This table holds elastic constant C13, elastic constant C11 and minimum optical phonon frequency of 14 crystals that contain phosphorus, all worked out by calculation in UPET with PET-OMat-S.

```
crystal     structure  C13 (GPa)  C11 (GPa)  min. optical phonon at Γ (cm⁻¹)
NiMoP2          P-3m1      125.8        288                              153
AlFe6PN2        I-42m       95.6        275                               85
Nb5P6        P6_3/mcm       92.2        172                              -56
HfTiSbP        P6_3mc       88.0        177                               76
CdRuP2            R3m       59.3         99                               49
In4SbP2N        P-4m2       48.2         93                               38
LaTaP2Cl2        R-3m       47.7         82                             -131
Ga5As4P           I-4       44.3        109                               86
Zn2SnSbP         P4mm       33.6         47                               25
In6SbAs4P        P3m1       25.7         82                               25
Ga6Sb3As2P       P3m1       25.3         96                               32
Al3As8P3          P-6       21.5         18                             -122
AlSbP2            R3m        9.7         90                               59
K4PbP2           R-3m        6.2         26                             -115
```

NiMoP2 has the highest elastic constant C11 in the table, at 288 GPa, and Al3As8P3 the lowest, at 18 GPa. Crystals with a higher elastic constant C11 mostly have a higher elastic constant C13 as well. Ga6Sb3As2P goes against this. Its elastic constant C11 is higher than that of LaTaP2Cl2 (96 GPa against 82 GPa), yet its elastic constant C13 is lower (25.3 GPa against 47.7 GPa).

Imaginary frequencies are given as negative numbers in the table. One such value is enough to show the structure is unstable in this form.